**Table of elastic constant C11 and mean nearest-neighbour distance for crystals of space group P4mm**

The table below lists the elastic constant C11 and mean nearest-neighbour distance of 18 crystals of space group P4mm, all calculated with MACE-MPA-0 in MACE.

```
crystal      C11 (GPa)  mean nearest-neighbour distance (Å)
Al2CuRh           87.4                                 2.53
Al2CoCu          109.5                                 2.46
Al2CoNi          137.9                                 2.42
LiTi4CuAg2       148.5                                 2.75
Al3Co3Ni2        158.5                                 2.43
Ti7Al4Cu3        181.7                                 2.76
Ti2Al3Co         191.0                                 2.63
Ti7Al4Ag3        196.0                                 2.82
MnZnAlCu         199.0                                 2.60
Co2CuAg          205.4                                 2.50
Ta4CBr           220.9                                 2.47
HfTiPb2O6        240.1                                 2.06
Al5NiPt2Ru2      249.7                                 2.58
FeCoNi2          312.0                                 2.48
TiTaCo9W         338.9                                 2.54
YB5C             375.7                                 1.79
MoSiGe           383.0                                 2.63
IrRuSiGe         403.3                                 2.55
```

- The mean nearest-neighbour distance and the elastic constant C11 do not appear to be related in any clear way for these crystals.
- With mean nearest-neighbour distances of 2.46 Å and 2.48 Å, Al2CoCu and FeCoNi2 are practically alike in this respect, but their elastic constants C11 of 109.5 GPa and 312.0 GPa are clearly apart.
- The elastic constant C11 ranges from 87.4 GPa for Al2CuRh up to 403.3 GPa for IrRuSiGe.